For this table we took 13 crystals that contain lanthanum and ran PBE calculations in VASP to get their volume per atom and net spin moment per atom. We did not compute the mean atomic mass. We just read it off the chemical formula.

\begin{tabular}{lrrr}
\hline
crystal & mean atomic mass (u) & volume per atom (Å³) & net moment per atom (μB) \\
\hline
LaGa3Co10 (Fmm2) & 67.0 & 13.3 & 0.83 \\
LaCo9Pt2 (P4/mbm) & 88.3 & 13.5 & 1.25 \\
LaCo5 (P6/mmm) & 72.3 & 14.5 & 1.14 \\
LaFe3B (Imma) & 63.5 & 15.1 & 1.00 \\
LaMn2C (P6\_222) & 65.2 & 15.2 & 1.22 \\
La2Ni9Si6 (P6/mmm) & 57.3 & 15.2 & 0.00 \\
La2TiBiO6 (R3) & 63.1 & 16.5 & 0.10 \\
LaZn4Cr (P-62m) & 75.4 & 19.1 & 0.60 \\
LaZnCrAl3 (Pmma) & 56.2 & 19.2 & 0.38 \\
La2CoNiSe6 (R-3) & 86.9 & 21.6 & 0.09 \\
La3Cr2Ga7 (Cmmm) & 84.1 & 22.1 & 0.47 \\
La2NiGe3 (P6/mmm) & 92.4 & 22.3 & 0.00 \\
La8Al3Ni (P6\_3mc) & 104.2 & 29.5 & 0.00 \\
\hline
\end{tabular}

- La8Al3Ni stood out with the largest volume per atom of the set, 29.5 Å³, and LaGa3Co10 with the smallest volume per atom, 13.3 Å³.
- On the whole, volume per atom and net spin moment per atom pulled in opposite directions here. Where the volume per atom was larger, the net spin moment per atom was mostly smaller.
- Take La3Cr2Ga7 and La2Ni9Si6. La3Cr2Ga7 had a larger volume per atom (22.1 Å³ vs. 15.2 Å³) but a larger net spin moment per atom (0.47 μB vs. 0.00 μB), which went against the trend.
- The volume per atom alone did not settle the net spin moment per atom. LaFe3B at 15.1 Å³ and La2Ni9Si6 at 15.2 Å³ were close in volume per atom, yet their net spin moments per atom were 1.00 μB and 0.00 μB.
- We grouped together the 4 crystals that contain nickel. Their volume per atom averaged 22.1 Å³, while the other crystals averaged 16.5 Å³.